Below, 7 crystals that contain oxygen are compared by their band gap and mean nearest-neighbour distance. Every entry is a calculated result, obtained with PBEsol in Quantum ESPRESSO.

```
crystal,structure,band gap (eV),mean nearest-neighbour distance (Å)
ScGaO3,R3c,3.918,1.96
Fe2Ni2O,Cmmm,0.000,1.96
In2O3,C2/c,1.260,2.08
HfSnPb2O6,I4/m,2.299,2.18
Sr2ZrSnO6,P4mm,2.681,2.20
Na2O,rutile,1.038,2.29
Ca5Se4O,I4/mmm,1.623,2.67
```

Knowing the mean nearest-neighbour distance of a crystal in this table says little about its band gap.